## Calculated density, mean nearest-neighbour distance and density of states near the Fermi level of crystals of space group C2/m

The table below lists the density, mean nearest-neighbour distance and density of states near the Fermi level of 7 crystals of space group C2/m. All values were calculated with LDA in CP2K 2026.2.

```
crystal	density (g/cm³)	mean nearest-neighbour distance (Å)	DOS within 0.2 eV of the Fermi level (states/eV per atom)
TiAl6Ni	3.92	2.57	0.390
MnCrB8	4.55	1.77	0.193
Al6FeMo	4.78	2.61	0.522
SiGeSn	5.00	2.44	0.053
Ga3Ge	6.63	2.64	0.399
Al3Ni2Cu3	6.86	2.37	0.324
InSb	7.55	3.17	0.507
```

Of all the crystals in the table, InSb has the largest mean nearest-neighbour distance, 3.17 Å, and MnCrB8 has the smallest, 1.77 Å. As a general tendency, the density of states near the Fermi level is higher where the mean nearest-neighbour distance is larger. SiGeSn and MnCrB8 go against this. With 2.44 Å, SiGeSn has the larger mean nearest-neighbour distance (for MnCrB8 it is 1.77 Å), but the density of states near the Fermi level of SiGeSn, 0.053 states/eV per atom, is lower than that of MnCrB8, 0.193 states/eV per atom.